## A table of maximum zone-centre phonon frequency without LO shift, transverse speed of sound and density for crystals that contain tantalum

The table below lists the maximum zone-centre phonon frequency without LO shift, transverse speed of sound and density of 13 crystals that contain tantalum. All values were calculated with SevenNet-l3i5 in SevenNet. These results do not settle whether each crystal can be made in practice. Some of the crystals considered here exist only on paper.

| crystal | structure | max. phonon at Γ, no LO shift (cm⁻¹) | transverse speed of sound (km/s) | density (g/cm³) |
|---|---|---|---|---|
| TaCuIr2 | P4/mmm | 173.15 | 2.09 | 17.7 |
| Ta6Si2B | P-62m | 479.08 | 2.59 | 13.5 |
| Ta3Nb | Cmmm | 173.89 | 1.08 | 14.4 |
| TaNbC2 | C2/m | 640.73 | 3.85 | 10.9 |
| ZrTaSiC | R3m | 552.74 | 3.06 | 8.6 |
| TiTaN2 | P3m1 | 518.76 | 2.06 | 8.4 |
| Ta2NbCN2 | P3m1 | 655.79 | 3.61 | 12.2 |
| Y2TaNbO8 | P2 | 779.99 | 3.12 | 6.3 |
| TaSiC2 | P6_3mc | 741.54 | 2.94 | 7.8 |
| Ta2NbC3 | P3 | 743.65 | 2.62 | 11.2 |
| TaW3Si5 | Cm | 445.39 | 2.41 | 11.0 |
| YTaO4 | Cmc2_1 | 884.06 | 3.06 | 6.8 |
| TaNb3Ge4Sb2As2 | I4mm | 299.05 | 2.72 | 8.6 |

Among these crystals, the transverse speed of sound is highest for TaNbC2 and lowest for Ta3Nb, with values of 3.85 km/s and 1.08 km/s respectively. In most cases, a crystal whose transverse speed of sound is higher also has a maximum zone-centre phonon frequency without LO shift that is higher. The trend does not hold for TaNbC2 and YTaO4. Although the transverse speed of sound of TaNbC2 is higher (3.85 km/s compared with 3.06 km/s), its maximum zone-centre phonon frequency without LO shift of 640.73 cm⁻¹ is lower than the 884.06 cm⁻¹ of YTaO4. A further exception concerns ZrTaSiC and Ta2NbC3: ZrTaSiC has the higher transverse speed of sound (3.06 km/s against 2.62 km/s), yet its maximum zone-centre phonon frequency without LO shift is lower than that of Ta2NbC3 (552.74 cm⁻¹ against 743.65 cm⁻¹). The crystals TaCuIr2 and TiTaN2 agree closely in transverse speed of sound (2.09 km/s against 2.06 km/s) but differ markedly in maximum zone-centre phonon frequency without LO shift (173.15 cm⁻¹ against 518.76 cm⁻¹). Averaged over the 5 crystals that contain carbon, the transverse speed of sound comes to 3.22 km/s, compared with 2.39 km/s for the others.